# Poisson's ratio and formation energy of crystals that contain iron, calculated values

Listed in this table are 9 crystals that contain iron, together with their Poisson's ratio and formation energy. All values were calculated with PBEsol using Quantum ESPRESSO 7.5.

| crystal | Poisson's ratio | formation energy (eV/atom) |
|---|---|---|
| BaFe2P2 (I4/mmm) | 0.24 | −0.891 |
| FeSeS (Pmn2_1) | 0.19 | −0.572 |
| FeSeS (P2/m) | 0.20 | −0.546 |
| TiFe (CsCl type) | 0.29 | −0.461 |
| FeSe2 (Pnnm) | 0.20 | −0.461 |
| VAlFe2 (Heusler) | 0.24 | −0.456 |
| VGaFe2 (Heusler) | 0.27 | −0.355 |
| Mn3Fe (Cu3Au type) | 0.28 | 0.004 |
| VInFe2 (Heusler) | 0.32 | 0.051 |

As a rule, the Poisson's ratio and the formation energy rise together in this table, although individual crystals may depart from this. The tendency does not hold for BaFe2P2 and FeSeS (P2/m). With a Poisson's ratio of 0.24, BaFe2P2 lies above FeSeS (P2/m) at 0.20, yet the formation energy of BaFe2P2 is lower, with −0.891 eV/atom against −0.546 eV/atom. The values of Poisson's ratio lie between 0.19, found for FeSeS (Pmn2_1), and 0.32, found for VInFe2.